Below are the substitution energy and distance to the site's neighbours of 13 aluminium-doped crystals, obtained from SevenNet-l3i5 calculations in SevenNet 0.13.0.

```
crystal,crystal structure,defect,substitution energy (eV),mean distance to neighbours (Å)
Si,diamond,"Al-doped, cell of 32 atoms",0.247,2.45
ZrHfSi2O8,I-4m2,"Al-doped, cell of 36 atoms",2.405,1.75
Zn6SeS5,P3m1,"Al-doped, cell of 36 atoms",-0.401,2.31
NbPbO3,cubic perovskite,"Al-doped, cell of 40 atoms",0.931,2.99
Y2CN2O2,P6_3/mmc,"Al-doped, cell of 42 atoms",2.882,1.73
Cr2CuSe4,spinel,"Al-doped, cell of 28 atoms",-1.413,2.42
CoSi2,R-3m,"Al-doped, −2.25% biaxial strain in the (111) plane, cell of 24 atoms",2.629,2.48
HgSO4,–,"Al-doped, sheet, cell of 24 atoms",-5.972,1.77
MgZnO2,P3m1,"Al-doped, −1.5% biaxial strain in the (0001) plane, cell of 36 atoms",-0.562,1.80
TiGeO4,Pnc2,"Al-doped, cell of 24 atoms",2.033,1.94
GaIn3P4,Amm2,"Al-doped, cell of 32 atoms",-0.540,2.43
ZnGeAs2,I-42d,"Al-doped, cell of 32 atoms",-0.356,2.49
MgB2,P6/mmm,"Al-doped, cell of 24 atoms",2.072,2.04
```

The smallest distance to the site's neighbours, 1.73 Å, belongs to Al-doped Y2CN2O2, and the largest, 2.99 Å, to Al-doped NbPbO3. Across the table, the substitution energy varies without evident dependence on the distance to the site's neighbours.

Energies are for neutral defects, with the pure elements as the source and sink of exchanged atoms.